The numbers below are calculated, not measured: band gaps for 8 crystals that contain sulfur, obtained with PBEsol in GPAW. Before these calculations, the structures had been relaxed with a different method, PBE. The mean atomic mass is listed for reference. It is fixed by the composition, not computed. As a rule, band gaps from PBEsol come out smaller than those found by measurement.

| crystal | mean atomic mass (u) | band gap (eV) |
|---|---|---|
| Sn6Se5S (P2/m) | 94.93 | 0.0 |
| NaBiS2 (P4/mmm) | 74.02 | 0.0 |
| ZrTiS4 (P4/nbm) | 44.56 | 0.2 |
| NaCrTeS4 (P2/m) | 47.26 | 0.4 |
| Zn6Be4Te6Se3S (Pm) | 73.15 | 0.7 |
| RbMg2AsS (I-4m2) | 48.21 | 0.8 |
| NaS (P6_3/mmc) | 27.52 | 1.1 |
| KLiZrS3 (Cmcm) | 38.91 | 1.3 |

With a mean atomic mass of 74.02 u for NaBiS2 and 73.15 u for Zn6Be4Te6Se3S, the two are close in that respect, yet the band gap is quite different (0.0 eV versus 0.7 eV). As a rough rule, crystals with a higher mean atomic mass here tend to have a smaller band gap, though not in every case. Zn6Be4Te6Se3S and ZrTiS4 go against the trend. The mean atomic mass is higher for Zn6Be4Te6Se3S (73.15 u versus 44.56 u), but the band gap of Zn6Be4Te6Se3S (0.7 eV) is larger than that of ZrTiS4 (0.2 eV).